This table gives calculated density of states near the Fermi level, formation energy and net spin moment per atom for 11 crystals of space group I4/mmm that contain nickel. The calculations used PBE and were run in VASP.

```
crystal	DOS within 0.2 eV of the Fermi level (states/eV per atom)	formation energy (eV/atom)	net moment per atom (μB)
PrNi2Sb2	1.9	-0.61	0.5
Ni5Pd3	1.6	0.04	0.6
Ni3Pt2	1.6	-0.01	0.5
Co2NiAg	1.3	0.32	1.0
Ni5Cu3	1.2	0.04	0.2
CsNi2Se2	1.1	-0.52	0.3
FeCo2Ni2	1.1	0.01	1.4
Fe2CoNi	1.0	-0.01	1.8
MnFe3Ni4	0.9	-0.03	1.7
Fe2NiO3	0.8	-0.73	1.4
Fe3Ni2	0.6	-0.04	1.8
```

Crystals that contain iron (5 of them) average 1.6 μB in net spin moment per atom, against 0.5 μB for the remainder. Where the net spin moment per atom is larger, the density of states near the Fermi level is usually lower. Ni5Pd3 and CsNi2Se2 go against this. Ni5Pd3 has the larger net spin moment per atom (0.6 μB against 0.3 μB), yet its density of states near the Fermi level is higher (1.6 states/eV per atom against 1.1 states/eV per atom).